Density and volume per atom of crystals that contain selenium

We collect here the density and volume per atom of 7 crystals that contain selenium. Each value was computed with MACE-MPA-0 using MACE 0.3.16.

```
crystal	density (g/cm³)	volume per atom (Å³)
VCuSeS (Pmm2)	4.580	20.4
MgCd3Se4 (P-43m)	4.776	29.4
Mg2Pb4SeS5 (P3m1)	4.814	32.1
NaLaTi2Se6 (P4/mmm)	4.849	25.0
Cd2SeS (Pmc2_1)	4.940	28.2
FeCu2SnSe4 (I-42m)	5.437	23.6
Ge2PbSe3 (Immm)	6.474	25.2
```

The volume per atom ranges from 20.4 Å³ for VCuSeS to 32.1 Å³ for Mg2Pb4SeS5. The table shows no clear relation between the volume per atom and the density. Dividing the mean atomic mass by the volume per atom yields the density. The factor 1.6605 converts u/Å³ to g/cm³.